Computed values: density and formation energy of crystals that contain lead

Here we look at 8 crystals that contain lead. For each one, the table gives the density and formation energy as calculated with PBEsol using VASP 6.6.1.

```json
[
  {"crystal": "SnPb4Te2S3 (C2/m)", "density (g/cm³)": 7.66, "formation energy (eV/atom)": -0.4318},
  {"crystal": "Mn3GaCo3Pb (P4mm)", "density (g/cm³)": 9.88, "formation energy (eV/atom)": 0.1890},
  {"crystal": "ZnCu2PbS4 (Pmn2_1)", "density (g/cm³)": 5.43, "formation energy (eV/atom)": -0.3719},
  {"crystal": "Si4Ge5Pb (Imm2)", "density (g/cm³)": 4.93, "formation energy (eV/atom)": 0.1223},
  {"crystal": "Cu3Pb (P-6m2)", "density (g/cm³)": 9.66, "formation energy (eV/atom)": 0.3963},
  {"crystal": "ZrTiPb2O6 (I4/m)", "density (g/cm³)": 8.31, "formation energy (eV/atom)": -2.4794},
  {"crystal": "ScPb2BiO6 (P4/mmm)", "density (g/cm³)": 8.96, "formation energy (eV/atom)": -1.6249},
  {"crystal": "ZrHfTiPb3O9 (P3m1)", "density (g/cm³)": 8.84, "formation energy (eV/atom)": -2.5410}
]
```

It is worth checking whether density and formation energy are related. For these crystals, no clear link can be seen. A quick scan shows that the density ranges from 4.93 g/cm³ for Si4Ge5Pb up to 9.88 g/cm³ for Mn3GaCo3Pb. These results do not tell us which of the crystals can be made. Some of them have only ever existed on paper.